The values of work function, surface energy and net spin moment per atom in this table are calculated, not measured. They come from PBE runs in VASP 6.6.1 for 14 films with (100) faces that contain platinum.

```
crystal        crystal structure    film  work function (eV)  surface energy (J/m²)  net moment per atom (μB)
PtRuO4(100)                 Cmmm   6.4 Å                6.27                    1.1                       0.2
NiPt(100)                   C2/m   8.7 Å                5.41                    1.6                       0.6
Ni3Pt2(100)                 C2/m   7.5 Å                5.24                    2.1                       0.6
Ni3Pt(100)                  C2/m   4.2 Å                5.21                    1.8                       0.6
Ni4Pt3(100)                 C2/m  10.7 Å                5.21                    2.0                       0.6
CoNi3Pt2(100)               C2/m  12.8 Å                5.16                    1.3                       0.8
VCrPt4(100)                 C2/m  12.6 Å                5.01                    2.0                       0.4
Ni5Pt(100)                  Cmmm   5.4 Å                4.97                    2.1                       0.7
Fe3Co2Pt(100)               P2/m  19.0 Å                4.84                    1.8                       2.1
Fe3Ni2Pt(100)               Cmmm   5.5 Å                4.75                    2.2                       1.8
Ni2Pt(100)                  Immm   6.7 Å                4.68                    2.0                       0.6
CoNiPt(100)                 Imm2   6.6 Å                4.60                    2.1                       1.0
FeNiPt(100)                 Imm2   5.4 Å                4.57                    2.1                       1.4
SmPtSi3(100)                I4mm   4.3 Å                4.30                    1.0                       1.1
```

A larger work function usually goes with a smaller net spin moment per atom here. This is a tendency, not a strict rule. Compare CoNi3Pt2(100) with Ni2Pt(100). The work function of CoNi3Pt2(100) is larger, at 5.16 eV versus 4.68 eV. Its net spin moment per atom, at 0.8 μB versus 0.6 μB, is larger all the same. NiPt(100) too goes against the tendency when set beside VCrPt4(100). It has the larger work function of the two, 5.41 eV compared with 5.01 eV for VCrPt4(100). Its net spin moment per atom, 0.6 μB, is larger than the 0.4 μB found for VCrPt4(100). Of all entries, Fe3Co2Pt(100) shows the largest net spin moment per atom (2.1 μB). The smallest net spin moment per atom belongs to PtRuO4(100) (0.2 μB).